For each of 11 selenium-doped crystals that contain arsenic, the table gives the distance to the site's neighbours, change in volume per atom and substitution energy as calculated with MACE-MPA-0 in MACE.

| crystal | crystal structure | defect | mean distance to neighbours (Å) | change in volume (%) | substitution energy (eV) |
|---|---|---|---|---|---|
| Sn4As3P | Pm-3m | Se-doped, cell of 32 atoms | 2.98 | 1.4 | −0.958 |
| Ca3AsCl3 | Pm-3m | Se-doped, cell of 28 atoms | 2.81 | 1.3 | 1.233 |
| Sc2ZrAs2S2 | Pmmm | Se-doped, cell of 28 atoms | 2.74 | 0.7 | 0.193 |
| Ga3As2P | P3m1 | Se-doped, +0.5% biaxial strain in the (0001) plane, cell of 24 atoms | 2.59 | 0.6 | −0.069 |
| GaIn2AsP2 | P3m1 | Se-doped, cell of 24 atoms | 2.68 | 0.5 | −0.129 |
| In5As4P | R3m | Se-doped, cell of 30 atoms | 2.78 | 0.4 | −0.202 |
| GaInAs2 | P-4m2 | Se-doped, cell of 32 atoms | 2.70 | 0.3 | −0.175 |
| AlIn2As3 | I-4m2 | Se-doped, cell of 30 atoms | 2.69 | 0.2 | −0.183 |
| Ga4AsP3 | R-3m | Se-doped, cell of 32 atoms | 2.50 | 0.1 | −0.128 |
| Ga2InAsP2 | Imm2 | Se-doped, cell of 30 atoms | 2.65 | 0.1 | −0.289 |
| AlGa2As3 | P3m1 | Se-doped, cell of 24 atoms | 2.58 | −0.2 | −0.209 |

Extremes of distance to the site's neighbours: maximum 2.98 Å (Se-doped Sn4As3P), minimum 2.50 Å (Se-doped Ga4AsP3). The table shows a broad positive relation between distance to the site's neighbours and change in volume per atom: a larger distance to the site's neighbours usually accompanies a larger change in volume per atom. A deviation: Se-doped GaInAs2 has distance to the site's neighbours 2.70 Å and change in volume per atom 0.3 %, while Se-doped Ga3As2P has distance to the site's neighbours 2.59 Å and change in volume per atom 0.6 %. Although the distance to the site's neighbours of Se-doped GaInAs2 is larger, its change in volume per atom is smaller. Mean distance to the site's neighbours: 2.62 Å for the 6 crystals that contain gallium, 2.80 Å for the rest. Defects: neutral. Reference for exchanged atoms: the pure elements.